# Results on volume per atom and density for crystals that contain cadmium

Calculations with UPET at the PET-OMat-S level have now been completed for 19 crystals that contain cadmium, and the table gives their volume per atom and density. Mean atomic masses were taken from the formulas, not from the calculations.

| crystal | structure | volume per atom (Å³) | mean atomic mass (u) | density (g/cm³) |
|---|---|---|---|---|
| Cd3Te2Se | P-6m2 | 27.4 | 112 | 6.8 |
| NbCd2C2 | Imm2 | 19.0 | 68 | 6.0 |
| CdCu3O4 | Pm | 12.5 | 46 | 6.1 |
| MgCd3Cu2O6 | P3m1 | 14.0 | 49 | 5.8 |
| Zr3Cd | Cu3Au type | 22.1 | 97 | 7.2 |
| EuCd2As2 | P-3m1 | 25.6 | 105 | 6.8 |
| CdSnSb2 | R3m | 36.4 | 119 | 5.4 |
| Zn2CdC3N6 | C2/m | 11.9 | 30 | 4.2 |
| MnCdTe2 | P-4m2 | 34.0 | 106 | 5.2 |
| Zn2CdTeS2 | P3m1 | 25.1 | 72 | 4.8 |
| CdGeAs2 | I-42d | 26.4 | 84 | 5.3 |
| Cd2Pb2Te3Se | Pmmm | 31.0 | 138 | 7.4 |
| ZnCdW2Se8 | P2 | 23.1 | 98 | 7.0 |
| MgSc4CdS8 | F-43m | 22.3 | 41 | 3.0 |
| Zn2CdSnO4 | Amm2 | 15.9 | 53 | 5.5 |
| CdHgTeSe | P222_1 | 33.4 | 130 | 6.4 |
| CdS | NiAs type | 21.2 | 72 | 5.7 |
| InCd2Ag4Pd | R-3m | 18.9 | 110 | 9.6 |
| LiCdPd6 | P4/mmm | 15.5 | 95 | 10.1 |

As a rule, a larger volume per atom goes along with a higher mean atomic mass in this table. For Zn2CdTeS2 and InCd2Ag4Pd, things go the other way: Zn2CdTeS2 leads in volume per atom with 25.1 Å³ against 18.9 Å³, but its mean atomic mass is lower, at 72 u compared with 110 u. MgSc4CdS8 and LiCdPd6 also go against the tendency. Although the volume per atom of MgSc4CdS8 is larger (22.3 Å³ against 15.5 Å³), its mean atomic mass of 41 u is lower than the 95 u found for LiCdPd6. Ranked by volume per atom, CdSnSb2 stands at the top with 36.4 Å³ and Zn2CdC3N6 at the bottom with 11.9 Å³. For Zr3Cd and MgSc4CdS8, the volume per atom is about the same (22.1 Å³, 22.3 Å³), while the mean atomic mass differs clearly (97 u, 41 u).